### Films with (11-20) faces: minimum direct gap, ionisation energy and electron affinity

The minimum direct gap, ionisation energy and electron affinity tabulated here were calculated for 6 films with (11-20) faces. The calculations used LDA and were run in GPAW 26.7.0.

```
crystal          crystal structure              film  minimum direct gap (eV)  ionisation energy (eV)  electron affinity (eV)
Hg2AsI(11-20)                  R3m             8.9 Å                    1.170                     5.3                     4.2
GeSn(11-20)                   R-3m   4.3 Å, H-capped                    1.777                     5.1                     3.6
CaZrO3(11-20)                 P3m1             7.1 Å                    3.644                     4.8                     1.3
Si(11-20)                 P6_3/mmc  11.4 Å, H-capped                    1.267                     4.7                     3.7
Si2Ge3Sn(11-20)               P3m1   6.0 Å, H-capped                    1.481                     4.7                     3.2
MgZnO2(11-20)                 R-3m             4.5 Å                    0.343                     4.6                     4.3
```

Of the crystals listed, CaZrO3(11-20) has the largest minimum direct gap, at 3.644 eV, and MgZnO2(11-20) the smallest minimum direct gap, at 0.343 eV. The electron affinity and the minimum direct gap broadly move in opposite directions: entries whose electron affinity is larger mostly have a minimum direct gap that is smaller. An exception is GeSn(11-20) compared with Si2Ge3Sn(11-20): although the electron affinity of GeSn(11-20) is larger (3.6 eV against 3.2 eV), its minimum direct gap is larger (1.777 eV against 1.481 eV).